Data brief on films with (110) faces: band gap, electron affinity and ionisation energy

The table lists 9 films with (110) faces with their band gap, electron affinity and ionisation energy. I calculated all values with PBE0@PBE in GPAW. All calculations start from structures relaxed with PBE.

```
crystal          crystal structure                     film  band gap (eV)  electron affinity (eV)  ionisation energy (eV)
SnSiO4(110)                 C222_1                   15.8 Å            5.0                     5.0                   10.04
Na2LiGaAs2(110)               Cmce                   13.9 Å            2.0                     2.9                    4.85
ZnO(110)               zinc blende                    8.2 Å            3.6                     4.3                    7.87
Ca3BN3(110)                 P4/mmm                   12.6 Å            2.4                     1.5                    3.88
In3SbAs2(110)                    –  13 Å, Sb at the surface            1.3                     3.9                    5.19
InP(110)               zinc blende                    4.2 Å            3.2                     3.0                    6.18
SnS(110)                      Pnma                    5.7 Å            2.1                     3.9                    6.05
MgO(110)                 rock salt                   12.0 Å            4.4                     2.0                    6.38
GaAs(110)              zinc blende                    8.1 Å            2.3                     3.3                    5.69
```

SnSiO4(110) has the largest band gap here (5.0 eV), while In3SbAs2(110) has the smallest (1.3 eV). Crystals with a higher ionisation energy mostly have a larger band gap as well, though not in every case. Compare In3SbAs2(110) with Ca3BN3(110): In3SbAs2(110) has the higher ionisation energy (5.19 eV versus 3.88 eV), but a band gap (1.3 eV) that is smaller than that of Ca3BN3(110) (2.4 eV). Averaged over the 3 crystals that contain oxygen, the band gap is 4.3 eV, against 2.2 eV for the rest.